We calculate the band gap and elastic constant C12 of 12 crystals with the half-Heusler structure with PBEsol, using SIESTA, and collect the results below.

| crystal | band gap (eV) | C12 (GPa) |
|---|---|---|
| TiPtGe | 0.87 | 137 |
| HfInAu | 0.39 | 99 |
| KInSn | 0.00 | 13 |
| VCoSi | 0.55 | 144 |
| ZrPtSi | 1.39 | 139 |
| MgAuSb | 0.00 | 65 |
| YNiSb | 0.36 | 48 |
| HfWSi | 0.00 | 130 |
| InAgSn | 0.00 | 56 |
| TiInAu | 0.45 | 105 |
| TiAlAu | 0.72 | 106 |
| InPtSn | 0.00 | 82 |

In general, where the elastic constant C12 is higher, the band gap is larger too. The trend fails for HfWSi against HfInAu: HfWSi leads in elastic constant C12 (130 GPa against 99 GPa), but its band gap is smaller (0.00 eV against 0.39 eV).